Collected here are 15 crystals of three elements together with their Debye temperature and elastic constant C11, as calculated in MACE 0.3.16 with MACE-MPA-0.

| crystal | structure | elastic Debye temperature (K) | C11 (GPa) |
|---|---|---|---|
| Ag2ICl | R-3m | 111.03 | 47 |
| In2CdS4 | I-4 | 223.66 | 40 |
| HfHgO3 | R32 | 228.76 | 153 |
| La5YO9 | P3m1 | 279.02 | 183 |
| Si3GeSn2 | P3m1 | 281.76 | 101 |
| HfTaN | P4/nmm | 287.06 | 295 |
| Pd6Si2Ge | P-62m | 289.35 | 222 |
| CoPdPt | P3m1 | 328.73 | 336 |
| MnZn4Ni3 | P4/mmm | 374.59 | 206 |
| Ni6PtSn | P4/mmm | 394.65 | 266 |
| BaTiO3 | R3m | 407.89 | 231 |
| Fe3Ni4Pt | P4/mmm | 425.66 | 342 |
| CdCoO2 | P4/mmm | 462.57 | 268 |
| Ta2NbN3 | R32 | 555.18 | 676 |
| HfTi2N3 | P-3m1 | 638.74 | 454 |

The Debye temperature ranges from 111.03 K for Ag2ICl up to 638.74 K for HfTi2N3. Crystals with a higher Debye temperature tend to have a higher elastic constant C11 as well. MnZn4Ni3 and HfTaN provide a counterexample. The Debye temperature of MnZn4Ni3 is higher (374.59 K against 287.06 K), but the elastic constant C11 of MnZn4Ni3 is lower (206 GPa against 295 GPa). Averaged over the 3 crystals that contain nitrogen, the Debye temperature comes to 493.66 K. For the remaining crystals the mean is 317.31 K.